Here we gather the calculated mean nearest-neighbour distance and surface energy of 11 films with (110) faces. Every value was obtained with MACE-MPA-0 using MACE.

| crystal | crystal structure | film | mean nearest-neighbour distance (Å) | surface energy (J/m²) |
|---|---|---|---|---|
| LaMg(110) | CsCl type | 11.2 Å | 3.406 | 0.68 |
| LaAu2Sn(110) | Heusler | 5.1 Å | 3.089 | 0.71 |
| AgAu(110) | P4/mmm | 8.2 Å | 2.910 | 0.83 |
| Pt(110) | fcc | 5.6 Å | 2.707 | 1.98 |
| CoNiW2(110) | Pmmm | 6.4 Å | 2.615 | 2.50 |
| Al3Rh(110) | P4/mmm | 6.1 Å | 2.610 | 1.28 |
| ScVAl2(110) | Pmmm | 4.6 Å | 2.584 | 1.17 |
| ScS(110) | rock salt | 3.6 Å | 2.496 | 0.88 |
| Cr(110) | bcc | 6.0 Å | 2.474 | 3.11 |
| FeNi(110) | P4/nmm | 7.0 Å | 2.441 | 2.47 |
| Co(110) | fcc | 8.6 Å | 2.397 | 2.63 |

LaMg(110) stands out with a mean nearest-neighbour distance of 3.406 Å, the largest in the table, while the mean nearest-neighbour distance of Co(110), at 2.397 Å, is the smallest. As a tendency, the crystals whose mean nearest-neighbour distance is larger show a lower surface energy, even if a few do not fit. A counterexample is provided by Pt(110), whose mean nearest-neighbour distance of 2.707 Å is larger than the 2.496 Å of ScS(110), while its surface energy (1.98 J/m²) is nevertheless higher than the 0.88 J/m² of ScS(110).